**Crystals of space group P6_3/mmc: band gaps**

The band gaps of 7 crystals of space group P6_3/mmc were calculated with r2SCANh, using VASP, and are given in the table. Before these runs, each structure was relaxed with r2SCAN. The mean atomic mass is fixed by the formula and is not a result of the runs.

<table>
<tr><th>crystal</th><th>mean atomic mass (u)</th><th>band gap (eV)</th></tr>
<tr><td>CsNiCl3</td><td>60</td><td>3.663</td></tr>
<tr><td>CsMgI3</td><td>108</td><td>4.306</td></tr>
<tr><td>CsNiI3</td><td>114</td><td>2.389</td></tr>
<tr><td>CsMnI3</td><td>114</td><td>3.832</td></tr>
<tr><td>Ge</td><td>73</td><td>0.524</td></tr>
<tr><td>AlCuS2</td><td>39</td><td>2.398</td></tr>
<tr><td>AlCuO2</td><td>31</td><td>3.174</td></tr>
</table>

CsMgI3 has the largest band gap at 4.306 eV. Ge has the smallest band gap at 0.524 eV. Between band gap and mean atomic mass the table shows no evident link.

Band gap averages 3.547 eV over the 4 crystals that contain caesium and 2.032 eV over the remaining ones. Band gap is almost the same for CsNiI3 and AlCuS2, 2.389 eV and 2.398 eV, while mean atomic mass differs clearly: 114 u against 39 u.